The elastic constant C11 and elastic constant C13 of crystals that contain tin from calculation

Calculations with UPET at the PET-OMat-S level supply the elastic constant C11 and elastic constant C13 of the 15 crystals that contain tin assembled in the table.

```
crystal              C11 (GPa)  C13 (GPa)
LaNi2SiSn (I4mm)         151.3       84.0
CuAg3Sn4 (P-3m1)          65.4       41.7
InCuSn (I4mm)             83.5       33.0
Sn5Bi (R-3m)              40.1       43.6
In2NiSnO6 (P-6m2)        181.1      107.4
SiSn (P6_3mc)            101.5       21.4
Cu2AuSn (P3m1)            83.5       81.5
Si14SnPb (P-42m)         122.7       52.7
ScMn6Si3Sn3 (P-6m2)      227.0       57.8
Mn2GaAg4Sn (R-3m)        130.7       56.9
Cs2CdSnI6 (P4/m)          16.0       17.6
GeSnS2 (P4/mmm)           86.2       10.7
AgPdSn (I4/mmm)          119.8       73.0
Mg2GeSnO6 (R3)           297.6       71.6
Si9Ge2Sn3 (R3m)          103.5       50.5
```

GeSnS2 has the lowest elastic constant C13 in the table, 10.7 GPa, whereas that of In2NiSnO6, 107.4 GPa, is the highest. The data suggest that the elastic constant C11 is generally higher in crystals whose elastic constant C13 is higher. One departure from the trend concerns Cu2AuSn and Si14SnPb. Although the elastic constant C13 of Cu2AuSn is higher, at 81.5 GPa compared with 52.7 GPa, its elastic constant C11 is lower, 83.5 GPa against 122.7 GPa. The comparison of AgPdSn and Mg2GeSnO6 is instructive: their elastic constants C13, 73.0 GPa and 71.6 GPa, nearly coincide, yet their elastic constants C11 of 119.8 GPa and 297.6 GPa are clearly apart. Some of the crystals considered here exist only on paper, and calculations of this kind do not reveal whether all of them can be made.